# Table of maximum atomic spin moment and maximum gap near the Fermi level for point defects in crystals that contain nitrogen

This table covers 13 point defects in crystals that contain nitrogen. Its columns hold the maximum atomic spin moment and maximum gap near the Fermi level, which we obtain from PBEsol calculations in CP2K. The calculations start from crystal structures that PBE has already relaxed.

```
crystal,crystal structure,defect,max. spin moment of an atom (μB),max. gap near the Fermi level (eV)
AlGaIn2N4,Pm,"Ga vacancy, cell of 31 atoms",0.72,0.412
YAl2InN4,P-42m,"Y vacancy, cell of 31 atoms",0.65,0.420
SiGeSnN4,Pm,"Sn vacancy (site 1 of 2), cell of 27 atoms",0.87,0.546
Ge3N4,I-43d,"N vacancy, cell of 27 atoms",0.19,0.761
TaNO,P2_1/c,"C-doped, cell of 24 atoms",0.43,1.128
TaNbAl2N4O2,P1,25% C,0.74,1.148
Si5GeN8,I-4,"O-doped, cell of 28 atoms",0.70,1.467
Si2N2O,Cmc2_1,"N vacancy, cell of 39 atoms",0.40,1.710
Si3Ge3N8,C2,"Al-doped, cell of 28 atoms",0.12,2.477
Al5GaN6,Cm,"H interstitial, cell of 37 atoms",0.59,2.512
SiGeN2O,P2_1,"In-doped, cell of 30 atoms",0.27,3.107
MgSiN2,Pna2_1,"Mg vacancy, cell of 31 atoms",0.47,3.226
Si3N4,P31c,"C-doped, cell of 28 atoms",0.75,3.240
```

The maximum gap near the Fermi level is largest for C-doped Si3N4 and smallest for the Ga vacancy in AlGaIn2N4: 3.240 eV against 0.412 eV. Knowing the maximum atomic spin moment of a crystal in this table tells us little about its maximum gap near the Fermi level. The 7 crystals that contain silicon have a mean maximum gap near the Fermi level of 2.253 eV, while the others average 1.063 eV. For TaNbAl2N4O2 with 25% C and C-doped Si3N4, the maximum atomic spin moment is almost equal at 0.74 μB and 0.75 μB, whereas the maximum gap near the Fermi level comes to 1.148 eV and 3.240 eV.